# Crystals that contain oxygen: minimum direct gap, density, mean nearest-neighbour distance and formation energy

Calculations with RPBE in SIESTA 5.4.2 were carried out for 11 crystals that contain oxygen. The table gives the resulting minimum direct gap, density, mean nearest-neighbour distance and formation energy.

| crystal | minimum direct gap (eV) | density (g/cm³) | mean nearest-neighbour distance (Å) | formation energy (eV/atom) |
|---|---|---|---|---|
| TaNbTl6O8 (Amm2) | 1.37 | 7.49 | 2.242 | -1.618 |
| LaGa2BiO6 (R32) | 2.35 | 7.70 | 2.107 | -1.916 |
| La3Si2N3O4 (Immm) | 1.44 | 6.46 | 2.126 | -2.085 |
| ScGaO3 (R3m) | 1.86 | 4.39 | 2.067 | -2.366 |
| MgO (Pm-3n) | 2.95 | 2.13 | 2.026 | -2.535 |
| Sr2TiSnO6 (P4/mmm) | 2.22 | 5.39 | 2.165 | -2.623 |
| CaTi2PbO6 (P4/mmm) | 1.97 | 5.87 | 2.129 | -2.634 |
| TiSi2O6 (C2) | 4.16 | 2.47 | 1.666 | -2.722 |
| Sc3AlO6 (R3) | 4.39 | 3.80 | 2.003 | -3.227 |
| Zr3Hf2O10 (R-3m) | 3.65 | 7.72 | 2.221 | -3.244 |
| ZrHfO4 (P2_1) | 3.78 | 7.60 | 2.098 | -3.476 |

Of the crystals in the table, TaNbTl6O8 has the largest mean nearest-neighbour distance (2.242 Å) and TiSi2O6 the smallest (1.666 Å). There is a general tendency for the density to be higher in crystals whose mean nearest-neighbour distance is larger. Sr2TiSnO6 and ZrHfO4 run against this tendency. Sr2TiSnO6 has the larger mean nearest-neighbour distance of the two (2.165 Å against 2.098 Å), yet its density is lower (5.39 g/cm³ against 7.60 g/cm³).

Calculations of this kind do not establish whether all of these crystals can be made, and some of them exist only on paper.